For this part of the report we calculated the maximum shift of a host atom, defect formation energy and outward shift of the neighbours of 8 point defects in crystals that contain magnesium using PET-MAD-S 1.6 in UPET, and the results are collected in the table.

<table>
<tr><th>crystal</th><th>crystal structure</th><th>defect</th><th>max. shift of a host atom (Å)</th><th>defect formation energy (eV)</th><th>mean outward shift of neighbours (Å)</th></tr>
<tr><td>MgGa3</td><td>P6_3/mmc</td><td>Mg-on-Ga antisite, cell of 24 atoms</td><td>0.52</td><td>−0.5</td><td>0.04</td></tr>
<tr><td>Mg3Cu3As4</td><td>P-43m</td><td>Mg-on-Cu antisite, cell of 40 atoms</td><td>0.33</td><td>−0.8</td><td>0.13</td></tr>
<tr><td>Mg4AlSb</td><td>R-3m</td><td>Sb vacancy, cell of 23 atoms</td><td>0.23</td><td>3.0</td><td>−0.17</td></tr>
<tr><td>Mg2Sn2As3</td><td>R3m</td><td>Mg vacancy (3-fold site), cell of 27 atoms</td><td>0.15</td><td>1.3</td><td>0.04</td></tr>
<tr><td>MgCu2</td><td>cubic Laves</td><td>Cu-on-Mg antisite, cell of 24 atoms</td><td>0.12</td><td>0.4</td><td>−0.04</td></tr>
<tr><td>Mg2Pb</td><td>CdI2 type</td><td>Mg-on-Pb antisite, cell of 27 atoms</td><td>0.09</td><td>0.0</td><td>−0.05</td></tr>
<tr><td>MgZn2S3</td><td>I-4m2</td><td>Zn-on-Mg antisite, cell of 30 atoms</td><td>0.08</td><td>1.3</td><td>−0.08</td></tr>
<tr><td>Mg</td><td>hcp</td><td>Mg vacancy, cell of 35 atoms</td><td>0.03</td><td>0.9</td><td>−0.03</td></tr>
</table>

Of all the crystals in the table, the Sb vacancy in Mg4AlSb has the highest defect formation energy (3.0 eV) and the Mg-on-Cu antisite in Mg3Cu3As4 the lowest (−0.8 eV). Crystals with a larger outward shift of the neighbours mostly have a lower defect formation energy. This does not hold for the Mg vacancy in Mg2Sn2As3 and the Mg-on-Pb antisite in Mg2Pb, though: the outward shift of the neighbours of the Mg vacancy in Mg2Sn2As3 is larger (0.04 Å compared with −0.05 Å), yet its defect formation energy is higher than that of the Mg-on-Pb antisite in Mg2Pb (1.3 eV compared with 0.0 eV). All defects here are neutral. Their energies are given for atoms exchanged with the pure elements.